**Results table: minimum direct gap, electron affinity and ionisation energy of films with (10-11) faces**

Below are 6 films with (10-11) faces with their minimum direct gap, electron affinity and ionisation energy, as calculated using the unnamed plane-wave code with r2SCAN+D3(BJ).

| crystal | crystal structure | film | minimum direct gap (eV) | electron affinity (eV) | ionisation energy (eV) |
|---|---|---|---|---|---|
| MgZn2N2(10-11) | P-3m1 | 5.1 Å | 0.59 | 3.2 | 3.7 |
| Ca2SF2(10-11) | P-3m1 | 9.0 Å | 1.41 | 0.9 | 2.3 |
| Al2O3(10-11) | R-3c | 6.0 Å | 6.07 | 2.5 | 8.6 |
| LiNbO3(10-11) | R-3 | 17.3 Å | 4.15 | 3.6 | 7.7 |
| GaInO3(10-11) | R-3 | 8.6 Å | 1.75 | 4.8 | 6.6 |
| ZnGeO3(10-11) | R-3 | 8.2 Å | 2.43 | 5.0 | 7.4 |

At the top of the ionisation energy range sits Al2O3(10-11) with 8.6 eV. At the bottom is Ca2SF2(10-11) with 2.3 eV. Crystals with a higher ionisation energy mostly have a larger minimum direct gap as well, though not in every case. One exception: MgZn2N2(10-11) has the higher ionisation energy (3.7 eV against 2.3 eV for Ca2SF2(10-11)), yet its minimum direct gap (0.59 eV) is smaller than that of Ca2SF2(10-11) (1.41 eV).